# Elastic constant C13 and bulk modulus of crystals that contain tantalum

The table lists the elastic constant C13 and bulk modulus of 14 crystals that contain tantalum. All values were calculated with PET-OMAD-S in UPET.

| crystal | C13 (GPa) | bulk modulus (GPa) |
|---|---|---|
| Li2TaNbO6 (R-3) | 102.2 | 140 |
| Ti3Ta2 (P3m1) | 94.5 | 141 |
| Ta3Nb (P4/mmm) | 154.4 | 168 |
| TaV4Si3 (I4/mcm) | 100.4 | 189 |
| TaNbMoP3 (P-6) | 158.7 | 196 |
| Zr2Ta2SiC3 (R3m) | 144.2 | 199 |
| Ti3Ta3Cu2Ru4 (P-3m1) | 151.6 | 204 |
| TiTa2MoC2 (P3m1) | 131.2 | 216 |
| Ta2C (CdI2 type) | 148.5 | 232 |
| Ta2VMoC2 (P3m1) | 147.8 | 238 |
| TaNbN (P3m1) | 188.8 | 245 |
| TaMoCN (R3m) | 196.4 | 288 |
| TaN (WC type) | 161.2 | 315 |
| Ta3MoN4 (P-6m2) | 189.4 | 326 |

Crystals with a higher elastic constant C13 tend to have a higher bulk modulus. One exception concerns Ta3Nb and TiTa2MoC2. Of the two, Ta3Nb has the higher elastic constant C13, at 154.4 GPa compared with 131.2 GPa. Its bulk modulus of 168 GPa is nevertheless lower than the 216 GPa found for TiTa2MoC2. Of the crystals listed, TaMoCN has the highest elastic constant C13, at 196.4 GPa. The lowest elastic constant C13 belongs to Ti3Ta2, at 94.5 GPa.